# Calculated volumes per atom for crystals of space group P422

This file covers 9 crystals of space group P422. Their volumes per atom are results of calculations with PET-OMat-S in UPET, not measured values. The mean atomic mass is not a calculated result. It follows directly from the chemical formula.

```
crystal,volume per atom (Å³),mean atomic mass (u)
TaWSe8,22.734,99.66
ZrWTe8,30.356,129.59
WSnTe8,34.512,132.33
ZrHfTi2O8,10.679,41.12
TaVTe8,29.386,125.27
TaWTe8,29.887,138.56
Al8CoCu2Rh,14.847,42.07
TaVS8,17.926,48.84
HfTi2GeO8,10.131,39.57
```

WSnTe8 shows the largest volume per atom in the set, 34.512 Å³, while HfTi2GeO8 shows the smallest, 10.131 Å³. The mean atomic mass and the volume per atom broadly increase together: where the mean atomic mass is higher, the volume per atom is usually larger. One case that departs from this is TaWTe8, whose mean atomic mass of 138.56 u exceeds the 129.59 u of ZrWTe8, while its volume per atom of 29.887 Å³ is smaller than the 30.356 Å³ of ZrWTe8. Separating the 4 crystals that contain tellurium from the others gives mean values of the volume per atom of 31.035 Å³ and 15.263 Å³, respectively.